On the band gap, electron affinity and ionisation energy of films with (001) faces that contain oxygen

For 7 films with (001) faces that contain oxygen, band gap, electron affinity and ionisation energy were calculated with HSE06 in Quantum ESPRESSO and are tabulated below. Relaxation of the structures was done earlier with r2SCAN.

```
crystal      crystal structure    film  band gap (eV)  electron affinity (eV)  ionisation energy (eV)
LiScO2(001)           P4_12_12   9.9 Å            4.6                   1.336                    5.94
CaMoO4(001)             I4_1/a  11.3 Å            4.8                   3.713                    8.50
CaSO4(001)                Cmcm  14.0 Å            7.2                   1.126                    8.36
SiO2(001)               rutile   6.7 Å            4.3                   3.667                    8.01
TiO2(001)                 Pbcn   7.3 Å            3.6                   4.055                    7.70
BaO(001)             rock salt   8.4 Å            2.9                   0.899                    3.84
ZrTiO4(001)               P2_1  15.3 Å            3.4                   1.272                    4.69
```

- Of all entries, CaSO4(001) has the largest band gap, at 7.2 eV, and BaO(001) the smallest, at 2.9 eV.
- Where the ionisation energy is higher, the band gap is usually larger too.
- One case against the tendency is CaMoO4(001) versus CaSO4(001): ionisation energy 8.50 eV against 8.36 eV, but band gap 4.8 eV against 7.2 eV, so the band gap of CaMoO4(001) is smaller.
- The ionisation energy of CaMoO4(001) (8.50 eV) is close to that of CaSO4(001) (8.36 eV), while the band gaps differ clearly (4.8 eV and 7.2 eV).